**The lattice parameter c and minimum optical phonon frequency of crystals of space group I4/m that contain oxygen**

Using the unnamed code, the lattice parameter c and minimum optical phonon frequency of 9 crystals of space group I4/m that contain oxygen were calculated with LDA. The results are set out in the table below.

\begin{tabular}{lrr}
\hline
crystal & c (Å) & min. optical phonon at Γ (cm⁻¹) \\
\hline
Sr2ZrHfO6 & 8.237 & -83.77 \\
Sc2ZnSiO6 & 7.135 & -302.04 \\
Ba2TaBiO6 & 8.585 & -36.69 \\
Ca2TaBiO6 & 8.341 & -209.06 \\
Sr2HfSnO6 & 8.158 & -77.67 \\
TaPb2BiO6 & 8.527 & -132.44 \\
TaSn2BiO6 & 8.470 & -195.15 \\
Sr2TaBiO6 & 8.487 & -129.79 \\
Sr2HfPbO6 & 8.333 & -107.57 \\
\hline
\end{tabular}

No crystal in the table exceeds Ba2TaBiO6 in minimum optical phonon frequency, which reaches -36.69 cm⁻¹ there, and none falls below Sc2ZnSiO6, at -302.04 cm⁻¹. In this table, lattice parameter c and minimum optical phonon frequency show no clear relation to each other. If we separate the 3 crystals that contain hafnium from the rest, we find a mean minimum optical phonon frequency of -89.67 cm⁻¹ for them and of -167.53 cm⁻¹ for the others. In the series Ca2TaBiO6 -209.06 cm⁻¹, Sr2TaBiO6 -129.79 cm⁻¹, Ba2TaBiO6 -36.69 cm⁻¹, only one element changes, moving down its group, and the minimum optical phonon frequency rises at each step. In the table, a negative frequency stands for an imaginary one. An imaginary frequency shows that the structure is not stable in this form.